For 8 films with (110) faces, the density of states near the Fermi level, surface energy and work function given below were obtained from PBEsol calculations carried out in GPAW 26.7.0.

| crystal | crystal structure | film | DOS within 0.2 eV of the Fermi level (states/eV per atom) | surface energy (J/m²) | work function (eV) |
|---|---|---|---|---|---|
| TiNbCN(110) | P4/mmm | 8.7 Å | 0.401 | 1.6 | 3.4 |
| TaNb2CN2(110) | I4mm | 4.4 Å | 0.499 | 1.5 | 3.4 |
| Fe4Co(110) | I4/m | 4.4 Å | 1.132 | 3.0 | 4.2 |
| GeSnSb2(110) | I-42d | 8.6 Å | 0.455 | 0.4 | 4.3 |
| TaVRu2(110) | P4/mmm | 4.1 Å | 1.264 | 2.8 | 4.6 |
| MnFe2Co(110) | P4mm | 3.9 Å | 1.246 | 2.9 | 4.7 |
| NiCuSe2S2(110) | P2/m | 5.8 Å | 0.603 | 0.3 | 5.1 |
| PtRu(110) | P4/mmm | 11.4 Å | 1.416 | 2.8 | 5.4 |

Work function and density of states near the Fermi level are positively correlated in this set: crystals whose work function is larger mostly have a higher density of states near the Fermi level. The trend does not hold for NiCuSe2S2(110) and TaVRu2(110). Although the work function of NiCuSe2S2(110), 5.1 eV, is larger than that of TaVRu2(110), 4.6 eV, the density of states near the Fermi level of NiCuSe2S2(110) (0.603 states/eV per atom) is lower than that of TaVRu2(110) (1.264 states/eV per atom).